For 16 crystals that contain zinc, the band gap and effective electron mass were calculated with mBJ, using VASP 6.6.1, and are listed in the table. All geometries had been relaxed with PBEsol prior to the calculations reported here. The mean atomic mass in the table follows from the chemical formula alone.

```
crystal            structure  band gap (eV)  electron mass (mₑ)  mean atomic mass (u)
ZnCdW2O8                  P2            3.9                2.86                 56.12
ZnCoF4                  Cmmm            5.8                0.59                 33.38
K2ZnCdF6              P4/mmm            6.5                0.59                 37.00
KZnF3       cubic perovskite            6.8                0.57                 32.29
ZnSnTeSe                P3m1            1.0                0.51                 97.67
Na2ZnSnO4                P-1            3.8                0.47                 36.76
HfZnO3                  R-3c            5.5                0.46                 58.37
MgZnO2                  Ima2            3.6                0.40                 30.42
Mg3ZnO4                 Cmmm            5.3                0.39                 25.29
ScZn3InO6                R3m            3.0                0.39                 41.08
Mg2Zn3O5                  Cm            3.4                0.39                 32.47
Mg2Zn3HgO6                C2            2.1                0.38                 45.11
Mg3ZnSn2O8              R-3m            2.8                0.38                 35.98
ZnGeN2                  R-3m            2.2                0.37                 41.51
ZnIn2Se4                 I-4            2.0                0.20                 87.27
Zn2CdTeSe2              P3m1            1.9                0.18                 88.12
```

In most cases, a crystal whose effective electron mass is larger also has a larger band gap. The trend does not hold for ZnSnTeSe and Mg3ZnO4. Although ZnSnTeSe has a larger effective electron mass (0.51 mₑ versus 0.39 mₑ), its band gap is smaller, at 1.0 eV compared with 5.3 eV.

The 3 crystals that contain cadmium have a mean effective electron mass of 1.21 mₑ, while the others have a mean of 0.42 mₑ. The effective electron mass ranges from 0.18 mₑ for Zn2CdTeSe2 to 2.86 mₑ for ZnCdW2O8.